Calculated ionisation energy and minimum direct gap for films with (0001) faces

Here are ionisation energy and minimum direct gap for 7 films with (0001) faces. Every value was calculated with HSE06, using VASP. Structures came from an earlier relaxation with PBE.

| crystal | crystal structure | film | ionisation energy (eV) | minimum direct gap (eV) |
|---|---|---|---|---|
| Te(0001) | P3_121 | 6.0 Å | 5.9 | 1.24 |
| Si3N4(0001) | P6_3/m | 7.3 Å | 6.6 | 3.19 |
| AlP(0001) | R-3m | 6.6 Å | 6.1 | 3.21 |
| ScAl2N3(0001) | P-3m1 | 12.7 Å | 4.8 | 3.74 |
| MgO(0001) | P6_3/mmc | 6.3 Å | 6.7 | 4.96 |
| GeO2(0001) | P3_121 | 9.6 Å | 9.6 | 5.16 |
| SiO2(0001) | P3_221 | 7.3 Å | 9.7 | 5.18 |

- For Te(0001) the minimum direct gap is 1.24 eV, the smallest in the set, whereas SiO2(0001) reaches 5.18 eV, the largest.
- There is a tendency for minimum direct gap and ionisation energy to rise together: where the minimum direct gap is larger, the ionisation energy is usually higher too.
- Against the tendency, ScAl2N3(0001) and Si3N4(0001) stand the other way round in ionisation energy: ScAl2N3(0001) has the larger minimum direct gap (3.74 eV vs. 3.19 eV), but an ionisation energy of 4.8 eV, which is lower than 6.6 eV.
- For the 3 entries that contain oxygen, the mean minimum direct gap comes to 5.10 eV. The remaining crystals average 2.85 eV.